Calculated shear modulus, elastic constant C12 and Debye temperature for crystals of space group I4/mmm

For 9 crystals of space group I4/mmm, we calculated the shear modulus, elastic constant C12 and Debye temperature with PET-OMAD-S, running UPET. Here is what came out.

| crystal | shear modulus (GPa) | C12 (GPa) | elastic Debye temperature (K) |
|---|---|---|---|
| Sr2Hg | 14 | 11.78 | 153.90 |
| Sn4PbSe5 | 22 | 60.08 | 201.71 |
| AlAg8 | 38 | 71.29 | 258.03 |
| YRu2Ge2 | 56 | 89.01 | 334.05 |
| Nb4CN2 | 120 | 115.88 | 555.67 |
| Zr2TiN3 | 138 | 205.45 | 668.01 |
| ZrTi2CN2 | 158 | 175.04 | 775.25 |
| HfTi2C3 | 163 | 169.64 | 675.57 |
| C | 417 | 163.88 | 2004.44 |

As a rough rule here, the higher the Debye temperature, the higher the shear modulus. Compare ZrTi2CN2 with HfTi2C3. The Debye temperature is higher for ZrTi2CN2 (775.25 K against 675.57 K), but the shear modulus of ZrTi2CN2 is lower (158 GPa against 163 GPa). The mean shear modulus is 214 GPa among the 4 crystals that contain carbon and 54 GPa among those that don't.